## Formation energy and volume per atom of crystals that contain lithium

The table lists formation energy and volume per atom for 14 crystals that contain lithium, calculated with r2SCAN+rVV10 in the unnamed plane-wave code.

```
crystal      structure  formation energy (eV/atom)  volume per atom (Å³)
Li4VCO6             C2                     -2.2048                  9.54
LiOsO3            R-3c                     -1.4914                  9.68
Li2WGeO6          P4/m                     -2.1094                  9.99
LiTaO3             R3c                     -2.9815                 10.40
Li12Mn4SO11       Amm2                     -1.9949                 10.50
LiCoIrSi         F-43m                     -0.5276                 10.97
NaLiTaNbO6          R3                     -2.8604                 11.23
Li12Sc4SO11       Amm2                     -2.3260                 11.60
LiIr2Si        Heusler                     -0.7234                 11.91
KLi3PbO4           P-1                     -1.7208                 12.11
Li2Nb4O11         C2/m                     -2.7745                 13.10
LiPd2Sn        Heusler                     -0.6495                 15.38
Li6MnCl8         Fm-3m                     -2.0389                 17.73
KLiMnCl6          P312                     -1.6628                 25.28
```

Of the crystals listed, KLiMnCl6 has the largest volume per atom (25.28 Å³) and Li4VCO6 the smallest volume per atom (9.54 Å³). The formation energy varies without clear regard to the volume per atom.